### Table of formation energy, elastic constant C44 and volume per atom for crystals that contain lead

The values of formation energy, elastic constant C44 and volume per atom in this table are calculated, not measured. They come from LDA runs in VASP for 9 crystals that contain lead. Mean atomic masses are taken from the formulas. The calculations say nothing about whether these crystals can be made. Some have only been computed.

| crystal | formation energy (eV/atom) | C44 (GPa) | mean atomic mass (u) | volume per atom (Å³) |
|---|---|---|---|---|
| PbSe (rock salt) | -0.5299 | 18 | 143.1 | 27.7 |
| Pb2SeS (R-3m) | -0.5696 | 55 | 131.4 | 26.3 |
| SnPbBi2O6 (R3) | -1.5773 | 29 | 84.0 | 15.1 |
| PbClF (P4/nmm) | -1.9934 | 23 | 87.2 | 19.0 |
| BaSn2PbO6 (P4/mmm) | -2.1547 | 89 | 67.8 | 13.5 |
| TiSnPb2O6 (P4/mmm) | -2.1856 | 91 | 67.7 | 12.5 |
| TaAlPb2O6 (P4/mmm) | -2.5840 | 112 | 71.8 | 11.9 |
| PbZrO3 (cubic perovskite) | -2.7809 | 65 | 69.3 | 13.9 |
| SrHf2PbO6 (Fm-3m) | -3.3350 | 79 | 74.8 | 13.5 |

A larger volume per atom usually goes with a lower elastic constant C44 here. This is a tendency, not a strict rule. Compare Pb2SeS with SnPbBi2O6. The volume per atom of Pb2SeS is larger, at 26.3 Å³ versus 15.1 Å³. Its elastic constant C44, at 55 GPa versus 29 GPa, is higher all the same. The highest elastic constant C44 here is 112 GPa, for TaAlPb2O6. The lowest is 18 GPa, for PbSe.